## Minimum direct gaps in a set of crystals that contain selenium

This table collects calculated minimum direct gaps for 8 crystals that contain selenium, obtained with BLYP in SIESTA. All structures used here had first been relaxed with PBEsol. The mean atomic mass is taken from the formula, so it is not an output of the calculations.

```
crystal   structure  minimum direct gap (eV)  mean atomic mass (u)
LiGaSe2        Ibam                    2.166                 58.65
Al2CdSe4     spinel                    1.724                 68.89
Y2CdSe4      spinel                    0.675                 86.59
Lu2CdSe4     spinel                    0.644                111.18
Sc2CdSe4     spinel                    0.559                 74.03
CdPb6Se7       R-3m                    0.544                136.31
ZnPb6Se7       R-3m                    0.378                132.96
In2CdSe4     spinel                    0.340                 93.99
```

The minimum direct gap ranges from 0.340 eV for In2CdSe4 to 2.166 eV for LiGaSe2. Crystals with a larger minimum direct gap mostly have a lower mean atomic mass. An exception is CdPb6Se7, whose minimum direct gap of 0.544 eV is larger than that of In2CdSe4 (0.340 eV), while its mean atomic mass, 136.31 u, is higher than that of In2CdSe4, 93.99 u.